### Crystals of space group Immm: calculated formation energy, volume per atom and density

Using PET-OMat-S within UPET, we calculated the formation energy, volume per atom and density of 9 crystals of space group Immm. The results are collected in the table. The mean atomic mass is not a computed quantity but follows directly from the chemical formula.

| crystal | mean atomic mass (u) | formation energy (eV/atom) | volume per atom (Å³) | density (g/cm³) |
|---|---|---|---|---|
| AlGa2N3 | 34.7 | -0.4320 | 9.321 | 6.2 |
| Zr2Ti3N5 | 39.6 | -1.7456 | 10.690 | 6.2 |
| Zr4NbN5 | 52.8 | -1.6413 | 11.898 | 7.4 |
| W2MoSi6 | 70.2 | -0.3831 | 13.646 | 8.5 |
| Pt2Ir | 194.1 | 0.0790 | 15.230 | 21.2 |
| Al2Os | 81.4 | -0.2503 | 15.700 | 8.6 |
| ZrTaGe2 | 104.4 | -0.3292 | 18.178 | 9.5 |
| HgPb2Se3 | 142.0 | -0.3720 | 28.190 | 8.4 |
| Ge2PbTe3 | 122.5 | -0.1606 | 30.002 | 6.8 |

In general, the volume per atom is larger where the mean atomic mass is higher, although the relation is not strict. This tendency is not without exceptions. Although Pt2Ir has the higher mean atomic mass (194.1 u against 104.4 u for ZrTaGe2), its volume per atom of 15.230 Å³ is smaller than that of ZrTaGe2, 18.178 Å³.